This table holds calculated minimum optical phonon frequency, mean nearest-neighbour distance and maximum zone-centre phonon frequency without LO shift for 9 crystals that contain aluminium. The method is r2SCAN+D4, the unnamed program.

```
crystal	structure	min. optical phonon at Γ (cm⁻¹)	mean nearest-neighbour distance (Å)	max. phonon at Γ, no LO shift (cm⁻¹)
MgAl2O4	Imma	241	1.837	779.78
GaAlN2	P3m1	192	1.901	727.65
InAlN2	P3m1	151	1.947	730.56
Al2AsP	R3m	96	2.387	426.79
AlGaCu2S4	I-4	83	2.270	444.30
LiAlSe2	I-42d	81	2.427	387.24
AlGa3As2P2	Cm	70	2.378	438.60
GaAlSb2	Pmn2_1	58	2.649	331.27
AlAuS2	P6_3/mmc	33	2.321	511.81
```

The minimum optical phonon frequency ranges from 33 cm⁻¹ for AlAuS2 to 241 cm⁻¹ for MgAl2O4. Mean nearest-neighbour distance and minimum optical phonon frequency tend to move in opposite directions, a larger mean nearest-neighbour distance mostly paired with a lower minimum optical phonon frequency. Exceptions exist. For LiAlSe2, the mean nearest-neighbour distance is 2.427 Å and the minimum optical phonon frequency 81 cm⁻¹, for AlAuS2 they are 2.321 Å and 33 cm⁻¹, so the mean nearest-neighbour distance of LiAlSe2 is larger while its minimum optical phonon frequency is higher.